The table below gives the band gap and volume per atom of 11 crystals that contain tellurium, calculated with PBE in Quantum ESPRESSO. As a rule, band gaps from PBE are smaller than those found by measurement. PBE usually gives volumes slightly larger than measured, and so densities slightly too low.

```
crystal,structure,band gap (eV),volume per atom (Å³)
MoTe2O9,Cmmm,0.18,15.129
AuSbTeSe,P3m1,0.00,26.333
GeSnTeS,P4/mmm,0.00,27.003
Cd7Te6Se,R-3m,0.00,28.020
V2CuAuTe4,P-6m2,0.00,28.044
InCuTe2,P-4m2,0.00,31.364
MgCd2Te2S,Imm2,0.86,31.695
Pb3Te2S,P-3m1,0.65,32.323
Cd4HgTe5,Imm2,0.23,36.535
Ba3ZnP2Te,P4/mmm,0.31,36.663
RbCaYTe3,Cmcm,1.39,40.335
```

With 31.364 Å³ and 31.695 Å³, InCuTe2 and MgCd2Te2S are almost equal in volume per atom, yet the band gap is 0.00 eV for InCuTe2 and 0.86 eV for MgCd2Te2S. You will see that volume per atom and band gap tend to rise together: where the volume per atom is larger, the band gap is mostly larger as well. Cd7Te6Se and MoTe2O9 run against this: Cd7Te6Se has the larger volume per atom (28.020 Å³ against 15.129 Å³), yet its band gap is smaller (0.00 eV against 0.18 eV).